# Density of states near the Fermi level and work function of films with (010) faces

This table lists 11 films with (010) faces. For each one it gives the density of states near the Fermi level and work function. All values were calculated with PBE in VASP. One thing to know: the crystal structures came from an earlier relaxation with PBEsol.

```
crystal          crystal structure                   film  DOS within 0.2 eV of the Fermi level (states/eV per atom)  work function (eV)
AlBPN(010)                      Cm                  4.6 Å                                                       0.30                 4.3
MoP4(010)                     C2/c                 11.1 Å                                                       0.50                 3.9
NiPtSiGe(010)               Pmc2_1                  5.9 Å                                                       0.62                 4.7
NiAs(010)                   Cmc2_1                 16.2 Å                                                       0.50                 4.8
TiGe2(010)                    Fddd                 10.7 Å                                                       0.52                 4.5
In2Sn(010)                    C2/m                  6.7 Å                                                       0.51                 4.0
Fe3Te4S2(010)                    –  9 Å, S at the surface                                                       0.67                 4.9
Zr3CN2(010)                   Immm                  6.9 Å                                                       0.30                 2.5
Ti2NiPtSi2(010)             P2_1/m                  3.7 Å                                                       0.77                 4.5
PtIr(010)                     Pmmn                  7.7 Å                                                       1.37                 5.5
Al2RuN3(010)                  Pmmn                  8.3 Å                                                       0.51                 3.9
```

Put the work function next to the density of states near the Fermi level. Mostly, when one goes up, so does the other. Here's an exception. The work function of AlBPN(010), 4.3 eV, is larger than the 3.9 eV of Al2RuN3(010). Even so, the density of states near the Fermi level of AlBPN(010) is lower: 0.30 states/eV per atom, where Al2RuN3(010) has 0.51 states/eV per atom. Now group them. Crystals that contain platinum: 3 of them, mean density of states near the Fermi level 0.92 states/eV per atom. All the others: mean density of states near the Fermi level 0.48 states/eV per atom.